I ran RPBE calculations in Quantum ESPRESSO 7.5 for 8 crystals that contain carbon, and the table gives the resulting densities of states near the Fermi level. The geometries came from an earlier relaxation with PBE. Unlike the other columns, the mean atomic mass came from the formula alone.

| crystal | structure | DOS within 0.2 eV of the Fermi level (states/eV per atom) | mean atomic mass (u) |
|---|---|---|---|
| OsBC | P-6m2 | 0.668 | 71 |
| VWPC | R3m | 0.525 | 69 |
| Nb4WC2N3 | P-6m2 | 0.359 | 62 |
| Nb4CS2N | P-3m1 | 0.551 | 58 |
| NbC | rock salt | 0.372 | 52 |
| Si3Ge2Sn2C3 | P3m1 | 0.104 | 50 |
| Nb4VC2N3 | P-6m2 | 0.506 | 49 |
| Si2GeC | R3m | 0.084 | 35 |

There was a general tendency for a higher density of states near the Fermi level to go with a higher mean atomic mass. Nb4VC2N3 and Nb4WC2N3 did not fit this. The density of states near the Fermi level of Nb4VC2N3 was higher (0.506 states/eV per atom against 0.359 states/eV per atom), but its mean atomic mass was lower, 49 u against 62 u. OsBC had the highest density of states near the Fermi level in the table (0.668 states/eV per atom), and Si2GeC had the lowest density of states near the Fermi level (0.084 states/eV per atom).

The calculations did not establish that every crystal here can be made. Several are known only on paper.